Results for crystals that contain platinum, Young's modulus, formation energy and bulk modulus

For 10 crystals that contain platinum, Young's modulus, formation energy and bulk modulus were computed with PET-OMat-S, using UPET 0.3.1, and are collected below.

```
crystal       structure  Young's modulus (GPa)  formation energy (eV/atom)  bulk modulus (GPa)
Al6Ni3PtRu2          Cm                 195.06                     -0.7365              174.43
Al2Ni3Pt3          Pmmm                 213.08                     -0.6228              198.91
TiTaPt2Si4         P2/m                 188.83                     -0.5288              159.29
Ni2PdPtSi3Ge         Pm                 165.77                     -0.4897              151.65
LiPdPt3            P2/m                 184.46                     -0.3300              173.86
PtIrMo6            Pm-3                 211.99                     -0.1174              257.48
Ta2PtWSi2Ge2         Pm                  96.00                     -0.0684              156.21
Co3Pt2Re3          Amm2                 306.62                     -0.0380              250.89
CoNiPdPt             Pm                 218.28                     -0.0352              166.38
AgAu5Pt6           I4mm                  80.72                     -0.0051              169.08
```

Across these crystals, Young's modulus and formation energy do not follow each other in any evident way. The Young's modulus of Al2Ni3Pt3 is 213.08 GPa, close to the 211.99 GPa of PtIrMo6, yet the formation energy is -0.6228 eV/atom for one and -0.1174 eV/atom for the other.